The table holds Debye temperature, mean nearest-neighbour distance, Poisson's ratio and longitudinal speed of sound for 10 crystals that contain bismuth. The values come from SevenNet-0+D3(BJ) calculations run in SevenNet.

```
crystal      structure  elastic Debye temperature (K)  mean nearest-neighbour distance (Å)  Poisson's ratio  longitudinal speed of sound (km/s)
Sc3BiO6             R3                          460.0                                 2.10             0.32                               6.226
ScGa2BiO6           R3                          437.1                                 2.01             0.31                               5.648
NaZr2BiO6       P4/mmm                          427.9                                 2.23             0.34                               6.334
LaGa2BiO6           R3                          412.4                                 2.06             0.30                               5.303
Bi3AsO7            P-1                          294.6                                 2.01             0.31                               4.104
TaBi3O7            P-1                          289.4                                 2.11             0.31                               4.091
Ga4BiSb3         P-4m2                          172.0                                 2.66             0.35                               3.339
Sr2ZnBiP        P2_1/m                          170.5                                 2.63             0.31                               3.063
LaGd3Pt4Bi4      P-43m                          166.5                                 2.90             0.37                               3.216
Bi4S4I3Cl           Pm                          127.7                                 2.80             0.32                               2.280
```

As a rule, a higher Debye temperature goes with a smaller mean nearest-neighbour distance, though not in every case. Sc3BiO6 and Bi3AsO7 do not fit. The Debye temperature is higher for Sc3BiO6 (460.0 K against 294.6 K), while the mean nearest-neighbour distance of Sc3BiO6 is larger (2.10 Å against 2.01 Å).